Density and lattice parameter a in a set of crystals with the rock-salt structure

Below are density and lattice parameter a for 15 crystals with the rock-salt structure. They come from calculations with PBEsol+SOC, carried out in VASP.

```
crystal	density (g/cm³)	a (Å)
CdSe	7.088	5.64
CdTe	7.348	6.01
ZrC	6.729	4.67
SnSe	6.245	5.95
LaN	7.032	5.25
AgF	7.253	4.88
ZrN	7.397	4.55
PbTe	8.350	6.43
HfC	12.967	4.60
KF	2.580	5.31
RbF	3.947	5.60
LaTe	6.785	6.39
GaTe	6.684	5.81
PbSe	8.439	6.08
GeSe	5.831	5.57
```

HfC has the highest density here, at 12.967 g/cm³, and KF the lowest, at 2.580 g/cm³. Lattice parameter a and density do not appear to be connected in any clear way here. Down the group the density increases step by step: GeSe 5.831 g/cm³, SnSe 6.245 g/cm³, PbSe 8.439 g/cm³. Although ZrC and HfC share nearly the same lattice parameter a (4.67 Å, 4.60 Å), they differ clearly in density (6.729 g/cm³, 12.967 g/cm³).